**The birefringence and maximum zone-centre phonon frequency without LO shift of crystals that contain bromine**

We report the calculated birefringence and maximum zone-centre phonon frequency without LO shift of 10 crystals that contain bromine. All values come from PBE+D3(BJ) runs in Quantum ESPRESSO.

\begin{tabular}{lrrr}
\hline
crystal & structure & birefringence, extraordinary less ordinary index & max. phonon at Γ, no LO shift (cm⁻¹) \\
\hline
CdBr2 & R-3m & -0.18 & 158.04 \\
CdBr2 & P6\_3mc & -0.17 & 177.14 \\
MgBr2 & CdI2 type & -0.10 & 303.95 \\
BiBr3 & P-31m & -0.29 & 164.53 \\
KAgBr2 & P-3m1 & -0.08 & 155.16 \\
CsBr & rock salt & 0.00 & 72.62 \\
BiBrO & P4/nmm & -0.38 & 453.60 \\
CaBr2 & CdI2 type & -0.08 & 218.26 \\
SrHBr & P4/nmm & 0.01 & 920.29 \\
CaBr2 & rutile & 0.03 & 206.38 \\
\hline
\end{tabular}

The data give no clear link between the maximum zone-centre phonon frequency without LO shift and the birefringence. Among these crystals, the maximum zone-centre phonon frequency without LO shift of SrHBr is highest, at 920.29 cm⁻¹. That of CsBr is lowest, at 72.62 cm⁻¹.